Data for films with (110) faces: density of states near the Fermi level and work function

The table lists the density of states near the Fermi level and work function of 12 films with (110) faces, calculated with PBE in VASP. Before the calculations reported here, each structure was relaxed using PBEsol.

\begin{tabular}{lrrrr}
\hline
crystal & crystal structure & film & DOS within 0.2 eV of the Fermi level (states/eV per atom) & work function (eV) \\
\hline
TaNiSi(110) & half-Heusler & 6.0 Å & 0.6 & 4.670 \\
V2N(110) & I4\_1/amd & 5.6 Å & 1.1 & 3.586 \\
TiZn2Pd(110) & P4/mmm & 6.4 Å & 0.8 & 4.397 \\
Fe3Ni2(110) & – & 8 Å, Fe at the surface & 1.1 & 4.372 \\
Li2ZnGe(110) & F-43m & 6.5 Å & 0.3 & 3.904 \\
TaC(110) & rock salt & 7.9 Å & 0.5 & 4.020 \\
CuSn4(110) & Ccce & 5.6 Å & 0.4 & 4.256 \\
IrRu(110) & P4/mmm & 5.7 Å & 1.4 & 5.130 \\
ZrSi(110) & Cmcm & 14.0 Å & 0.6 & 2.710 \\
AlIr(110) & CsCl type & 16.9 Å & 0.2 & 4.999 \\
TiTaC2(110) & P4/mmm & 10.9 Å & 0.3 & 3.645 \\
TiSiGe(110) & F222 & 8.4 Å & 0.6 & 3.996 \\
\hline
\end{tabular}

Of the crystals listed, IrRu(110) has the largest work function (5.130 eV) and ZrSi(110) the smallest (2.710 eV). Sorting by density of states near the Fermi level does not bring the values of work function into any recognizable order.